Crystals of space group P-3m1 that contain selenium: bulk modulus, lattice parameter a, maximum zone-centre phonon frequency without LO shift and minimum optical phonon frequency

The unnamed code was used with PBE to calculate the bulk modulus, lattice parameter a, maximum zone-centre phonon frequency without LO shift and minimum optical phonon frequency of the 10 crystals of space group P-3m1 that contain selenium tabulated below.

| crystal | bulk modulus (GPa) | a (Å) | max. phonon at Γ, no LO shift (cm⁻¹) | min. optical phonon at Γ (cm⁻¹) |
|---|---|---|---|---|
| Zn2PbSe2S | 63.9 | 3.8983 | 212.05 | −116 |
| Hg2PbSe2S | 55.4 | 4.1487 | 169.17 | −78 |
| ZnPb2Te2Se | 45.5 | 4.3545 | 135.94 | −32 |
| ScGaAu2Se4 | 51.3 | 3.9410 | 286.59 | 13 |
| SnPb2Te2Se | 41.7 | 4.5248 | 132.07 | 13 |
| CdPb2Te2Se | 43.9 | 4.4635 | 128.76 | 37 |
| Cd2SnSe3 | 56.4 | 4.1419 | 155.44 | 42 |
| MgPb2Te2Se | 43.8 | 4.4196 | 198.49 | 45 |
| Mg2SnSe3 | 56.2 | 4.0242 | 286.89 | 61 |
| Mg2PbSe2S | 58.4 | 3.9730 | 297.89 | 62 |

At 4.5248 Å, the lattice parameter a of SnPb2Te2Se is the largest in the table, whereas that of Zn2PbSe2S, at 3.8983 Å, is the smallest. As a rule, though not without exception, a higher bulk modulus is accompanied by a smaller lattice parameter a in this set. The trend does not hold for Cd2SnSe3 and ScGaAu2Se4. Although Cd2SnSe3 has the higher bulk modulus of the two (56.4 GPa versus 51.3 GPa), its lattice parameter a of 4.1419 Å is larger than that of ScGaAu2Se4 (3.9410 Å). Splitting the table, the 4 crystals that contain tellurium average 4.4406 Å in lattice parameter a, and the remainder 4.0212 Å. Please read any negative phonon frequency in the table as an imaginary one. It shows that the structure is not stable in this form.